I calculated the band gaps of 12 crystals that contain zirconium with optB88-vdW, using SIESTA 5.4.2, and collected the results in the table below. The structures used here had already been relaxed with PBEsol. Unlike the other columns, the mean atomic mass needs no calculation beyond the formula.

```
crystal    structure  mean atomic mass (u)  band gap (eV)
ZrO2          Pca2_1                  41.1           3.82
SrZrO3          Pnma                  45.4           3.75
ZrHf2O6        P-3m1                  60.5           3.53
NaScZr2O6      I-42m                  34.6           3.06
Sr2ZrTiO6     P4/mmm                  41.0           2.38
ZrSiC2           R3m                  35.8           0.99
ScZr2CuO6      I-42m                  38.7           0.90
Zr3HfSi4        Pmmn                  70.6           0.00
Zr2HfVO8       I-42m                  45.0           0.00
ZrNbSi2O8      P-4m2                  30.7           0.00
ZrPtSiP       P4/nmm                  86.3           0.00
Sr3ZrOsO7       I4mm                  54.7           0.00
```

The mean atomic mass and the band gap appear unrelated in this set of crystals.